**Table of ionisation energy, electron affinity and minimum direct gap for films that contain aluminium**

The following table gives ionisation energy, electron affinity and minimum direct gap for 15 films that contain aluminium. Each value is a calculated one. The method is revPBE+D3(BJ), and the program is CP2K 2026.2. All structures were first relaxed with PBEsol. The calculations here used those structures.

| crystal | crystal structure | film | ionisation energy (eV) | electron affinity (eV) | minimum direct gap (eV) |
|---|---|---|---|---|---|
| AlP(110) | zinc blende | 11.6 Å | 5.770 | 4.48 | 1.712 |
| Al2Ga2InAs5(100) | I-4m2 | 8.1 Å | 4.808 | 3.80 | 1.248 |
| La2AlGaO6(100) | I4/m | 5.4 Å | 5.627 | 2.18 | 3.588 |
| AlIn4Sb2P3(010) | Cm | 8.5 Å | 4.925 | 3.74 | 1.189 |
| AlGa2In2P5(11-20) | R3m | 4.0 Å | 5.596 | 3.59 | 2.142 |
| AlIn2BN4(100) | I-4 | 11.4 Å | 4.888 | 4.52 | 0.500 |
| GaAlP2(010) | Pmc2_1 | 13.3 Å | 5.399 | 3.68 | 1.724 |
| AlGaSbP(11-20) | R3m | 8.2 Å | 5.013 | 4.03 | 1.272 |
| Al2O3(0001) | R-3c | 8.7 Å | 6.626 | 1.63 | 5.016 |
| Al5SbAs4(11-20) | R3m | 8.2 Å | 5.172 | 4.21 | 1.280 |
| AlInBAs3(100) | Imm2 | 3.8 Å | 4.437 | 3.83 | 0.611 |
| AlCuTe2(11-20) | P3m1 | 8.5 Å | 5.061 | 4.13 | 1.058 |
| GaAlAs2(11-20) | R3m | 10.1 Å | 5.071 | 4.27 | 1.181 |
| AlGaBP3(010) | Imm2 | 7.2 Å | 4.958 | 4.70 | 0.986 |
| AlIn2Cu3O6(100) | C2/m | 21.1 Å | 5.609 | 5.39 | 0.259 |

There is an inverse trend between the electron affinity and the minimum direct gap. Crystals with a larger electron affinity mostly show a smaller minimum direct gap. AlP(110) and AlInBAs3(100) break the pattern. The electron affinity is 4.48 eV for AlP(110) and 3.83 eV for AlInBAs3(100). The minimum direct gap is 1.712 eV for AlP(110) and 0.611 eV for AlInBAs3(100), so that of AlP(110) is larger. The mean minimum direct gap is 2.954 eV for the 3 crystals that contain oxygen. It is 1.242 eV for the remaining ones. The minimum direct gap is largest for Al2O3(0001), at 5.016 eV. It is smallest for AlIn2Cu3O6(100), at 0.259 eV.